For 8 crystals of space group Amm2, band gaps were calculated with SCAN in GPAW, and the table gives the results. The crystal structures were relaxed beforehand with PBE. The mean atomic mass is not a calculated result but follows from the formula.

| crystal | band gap (eV) | mean atomic mass (u) |
|---|---|---|
| Sn15C | 0.000 | 112 |
| SnPbO3 | 1.470 | 75 |
| PbZrO3 | 2.947 | 69 |
| BaCaMg2Zn2 | 0.000 | 59 |
| CsNa2S3 | 1.568 | 46 |
| Li2NbBiO6 | 0.782 | 41 |
| Zr3GeO8 | 2.959 | 40 |
| Li2TaNbO6 | 3.904 | 38 |

Mean band gap: 2.412 eV for the 5 crystals that contain oxygen, 0.523 eV for the others. Crystals with a higher mean atomic mass mostly have a smaller band gap. An exception is PbZrO3. Its mean atomic mass, 69 u, is higher than that of Li2NbBiO6, 41 u, but its band gap, 2.947 eV, is larger than the 0.782 eV of Li2NbBiO6.